## Densities of states near the Fermi level across crystals of space group P3m1

This table covers 17 crystals of space group P3m1. It shows densities of states near the Fermi level. These were computed with PBE, using CP2K. These calculations start from structures relaxed with PBEsol. Note on the mass column: it is taken from the formula, not from the calculations.

```
crystal   mean atomic mass (u)  DOS within 0.2 eV of the Fermi level (states/eV per atom)
AgRhIr2                    149                                                       0.93
PtTeSe                     134                                                       0.32
CuIr                       128                                                       0.81
In4AuPd3                   122                                                       0.42
TiTa                       114                                                       1.43
CdHgSeO                    102                                                       0.19
TaW3CN3                     98                                                       0.38
TiWC                        81                                                       0.32
NbWCN                       76                                                       0.13
FeCoCu                      59                                                       1.05
ZrMoN2                      54                                                       0.53
Nb2CN                       53                                                       0.68
SiGe5C2                     52                                                       0.12
TiMoC2                      42                                                       0.51
Cr3RuCN3                    39                                                       0.69
SiGeC                       38                                                       0.18
MoSiC2                      37                                                       0.44
```

TiTa has the highest density of states near the Fermi level, at 1.43 states/eV per atom. SiGe5C2 has the lowest, at 0.12 states/eV per atom. Knowing the density of states near the Fermi level of a crystal here does not help to guess its mean atomic mass. The mean density of states near the Fermi level is 0.25 states/eV per atom for the 3 crystals that contain silicon, and 0.60 states/eV per atom for the others.